## Crystals of space group Pm: effective hole mass and effective electron mass

This table holds effective hole mass and effective electron mass for 14 crystals of space group Pm, all calculated in GPAW at the PBE level.

```
crystal      hole mass (mₑ)  electron mass (mₑ)
AlIn5P6               0.156                0.07
Hg2Pb2Se3S            0.629                0.14
Si5SnC6               0.553                0.30
ZnCdTeSe              0.185                0.07
ZnAl6SnN8             0.738                0.26
MgZn3SeS3             0.412                0.17
Cs3KAg2BiSb           1.803                0.22
Zn8TeSe2S5            0.336                0.14
HfSi7C8               1.450                0.44
Si2Ge3SnN8            1.560                0.29
Mg3Zn4CdSe8           0.364                0.13
ZnCd3Se2S2            0.226                0.09
TiSnPb2O6             0.614                0.60
Zn4Te2SeS             0.185                0.09
```

At the top of the effective hole mass range is Cs3KAg2BiSb with 1.803 mₑ. At the bottom is AlIn5P6 with 0.156 mₑ. Effective electron mass and effective hole mass tend to rise together: where effective electron mass is larger, effective hole mass is usually larger. TiSnPb2O6 and Cs3KAg2BiSb break the pattern. Effective electron mass: 0.60 mₑ for TiSnPb2O6, 0.22 mₑ for Cs3KAg2BiSb. Effective hole mass: 0.614 mₑ for TiSnPb2O6, 1.803 mₑ for Cs3KAg2BiSb, so the effective hole mass of TiSnPb2O6 is smaller. For the 3 crystals that contain silicon, the mean effective hole mass comes to 1.188 mₑ. The other crystals give 0.513 mₑ.